UPET calculations with PET-OMat-S supplied the volume per atom and density of the 11 crystals that contain ruthenium tabulated below. Unlike the other columns, the mean atomic mass requires no calculation beyond the formula.

```
crystal              volume per atom (Å³)  density (g/cm³)  mean atomic mass (u)
AlRuBi2O6 (P4/mmm)                   11.7             9.07                 64.20
Ba2TiRuO6 (P4/mmm)                   13.2             6.56                 51.96
CoNi4Pt2RuSi8 (Cm)                   13.2             7.93                 63.10
NiRu5 (P-6m2)                        13.4            11.67                 94.01
Al4RuMo (Cmmm)                       14.8             5.72                 50.82
Sr2RuBiO6 (Fm-3m)                    15.0             6.44                 58.13
AlAgPtRu (P4_2/mmc)                  15.2            11.80                107.75
RuW3 (Cu3Au type)                    15.7            17.23                163.15
GdRu3 (Cu3Au type)                   16.7            11.47                115.11
RuSi (zinc blende)                   18.8             5.70                 64.58
BaRu2As2 (I4/mmm)                    22.0             7.39                 97.86
```

The density ranges from 5.70 g/cm³ for RuSi to 17.23 g/cm³ for RuW3. A higher density goes, on the whole, with a higher mean atomic mass. Ba2TiRuO6 runs against this tendency: its density of 6.56 g/cm³ is higher than that of RuSi (5.70 g/cm³), yet its mean atomic mass, 51.96 u, is lower than the 64.58 u of RuSi. Although the atoms of RuSi are heavier, it is the less dense of the two because they take up more room: 18.8 Å³ per atom against 13.2 Å³ for Ba2TiRuO6. Density is the mean atomic mass divided by the volume per atom, so the larger volume outweighs the extra mass.